We ran PBEsol calculations in the unnamed code for 16 crystals of three elements. The table shows the resulting Debye temperature, effective hole mass, Young's modulus and longitudinal speed of sound.

```
crystal           elastic Debye temperature (K)  hole mass (mₑ)  Young's modulus (GPa)  longitudinal speed of sound (km/s)
Cs4Br3Cl (Im-3m)                          145.6            1.03                   24.4                                 2.6
Mg4Te3S (Cm)                              199.3            0.50                   32.8                                 4.0
Ge3Se5O (P1)                              202.6            0.88                   37.5                                 3.1
LaYSe3 (Pnma)                             225.0            0.39                   61.6                                 4.0
SnSiO4 (C2)                               251.5            2.18                   32.3                                 3.4
SrCa2As2 (P-3m1)                          264.4            0.50                   55.1                                 4.4
GeSb2O6 (R3)                              342.2            2.71                   87.6                                 4.5
Al5InAs6 (Pmm2)                           347.8            0.37                   94.5                                 5.4
Ti3Pb2O8 (C2/m)                           349.7            0.62                  106.5                                 4.8
Si5Ge6Sn (C2)                             405.0            0.13                  126.1                                 5.8
Ga2InN3 (I-4m2)                           506.7            0.21                  211.4                                 6.5
RuOs3P8 (C2/m)                            576.2            0.41                  387.2                                 7.0
ZrGeO4 (Pmn2_1)                           641.7            1.77                  272.5                                 7.9
Ge2SnN4 (Imma)                            663.8            0.68                  338.9                                 7.5
Sc4GaN5 (Immm)                            807.0            0.41                  352.0                                 9.1
SiC3O8 (C2)                               861.8            1.79                  202.9                                 8.3
```

Across the table, the longitudinal speed of sound ranges from 2.6 km/s for Cs4Br3Cl to 9.1 km/s for Sc4GaN5. A higher longitudinal speed of sound tends to go with a higher Debye temperature. The trend fails for Mg4Te3S and SnSiO4. Mg4Te3S has the higher longitudinal speed of sound of the two, 4.0 km/s against 3.4 km/s. Still, its Debye temperature is lower, at 199.3 K against 251.5 K. For the 3 crystals that contain nitrogen, the longitudinal speed of sound averages 7.7 km/s. The remaining crystals average 5.0 km/s.